The outward shift of the neighbours, maximum shift of a host atom, gap between filled and empty levels and maximum atomic spin moment of point defects in crystals that contain hafnium, calculated

For 6 point defects in crystals that contain hafnium, the table shows outward shift of the neighbours, maximum shift of a host atom, gap between filled and empty levels and maximum atomic spin moment. These are results of PBE calculations run in VASP 6.6.1.

| crystal | crystal structure | defect | mean outward shift of neighbours (Å) | max. shift of a host atom (Å) | gap between filled and empty levels (eV) | max. spin moment of an atom (μB) |
|---|---|---|---|---|---|---|
| HfSi2SnO8 | I-4m2 | Si vacancy (site 1 of 2), cell of 35 atoms | 0.06 | 0.080 | 0.0 | 0.7 |
| HfVO4 | Pmn2_1 | Hf-on-V antisite, cell of 24 atoms | 0.09 | 0.196 | 0.1 | 1.0 |
| HfGeSn2O8 | Pm | Sn vacancy (site 1 of 2), cell of 23 atoms | 0.11 | 0.290 | 0.0 | 0.6 |
| Zr2HfTiO8 | Pm | Zr vacancy (site 1 of 2), cell of 23 atoms | 0.15 | 0.364 | 0.0 | 0.8 |
| La2HfWO8 | Pc | La vacancy (site 2 of 2), cell of 23 atoms | 0.17 | 0.557 | 0.0 | 0.5 |
| HfTiO4 | Pmma | Hf vacancy, cell of 23 atoms | -0.07 | 1.513 | 0.1 | 0.4 |

As a rule, though with exceptions, a crystal with a larger maximum atomic spin moment here has a smaller maximum shift of a host atom. One exception: the Hf-on-V antisite in HfVO4 has a larger maximum atomic spin moment than the Si vacancy in HfSi2SnO8, 1.0 μB against 0.7 μB, but a larger maximum shift of a host atom, 0.196 Å against 0.080 Å. At the top of the range in maximum shift of a host atom stands the Hf vacancy in HfTiO4, with 1.513 Å. At the bottom stands the Si vacancy in HfSi2SnO8, with 0.080 Å.